Overview of density, lattice parameter a and formation energy for crystals of space group P-42m that contain sulfur

Below are 10 crystals of space group P-42m that contain sulfur with their density, lattice parameter a and formation energy, as calculated in the unnamed code with r2SCAN. Keep in mind that the mean atomic mass is worked out from the formula alone.

```
crystal,density (g/cm³),a (Å),formation energy (eV/atom),mean atomic mass (u)
Li6WSnS8,2.3,6.07,-1.0078,37.54
Li6WGeS8,2.1,6.03,-1.0323,34.66
Li6WSiS8,2.0,6.02,-1.1118,31.88
Sc2HgS4,3.8,5.74,-1.4159,59.82
In2HgS4,5.1,5.60,-0.6231,79.78
LiCuS,4.0,5.53,-0.8369,34.18
LiTaCu2S4,4.0,5.49,-0.9475,55.40
FeCu3Se2S2,4.9,5.42,-0.3371,58.57
Ga2HgS4,4.9,5.23,-0.6785,66.90
Al2HgS4,4.0,5.22,-0.9874,54.68
```

FeCu3Se2S2 comes out with the highest formation energy, at -0.3371 eV/atom, while Sc2HgS4 has the lowest formation energy, at -1.4159 eV/atom. There is a rough trend that the formation energy is higher where the density is higher. The trend breaks for Sc2HgS4 and Li6WGeS8. Sc2HgS4 has a density of 3.8 g/cm³ and Li6WGeS8 one of 2.1 g/cm³, yet the formation energy is -1.4159 eV/atom for Sc2HgS4 and -1.0323 eV/atom for Li6WGeS8, so lower for Sc2HgS4. If we split the table, the 3 crystals that contain copper average -0.7072 eV/atom in formation energy, and the remaining ones -0.9795 eV/atom.